I ran r2SCAN calculations in VASP for 8 crystals that contain nitrogen, and the table gives the band gaps that came out of them. The crystal structures used here had already been relaxed with PBEsol. The mean atomic mass is not a result of the calculations. It follows from the formula.

```
crystal           mean atomic mass (u)  band gap (eV)
SnSeSN2 (I-4m2)                  51.55            0.0
Hf4NbN5 (I4/mmm)                 87.69            0.0
LuScInN3 (I4mm)                  62.79            0.8
Sn2SN2 (Immm)                    59.50            0.4
In3Sb2N (P3m1)                  100.33            0.0
Ga2B2PN3 (P3m1)                  29.26            1.1
YAl4InN6 (Cm)                    32.97            2.7
HfMo2N3 (P-3m1)                  68.74            0.0
```

A higher mean atomic mass usually goes with a smaller band gap here. LuScInN3 and SnSeSN2 go against this: with 62.79 u against 51.55 u, LuScInN3 has the higher mean atomic mass, while its band gap (0.8 eV) is larger than that of SnSeSN2 (0.0 eV).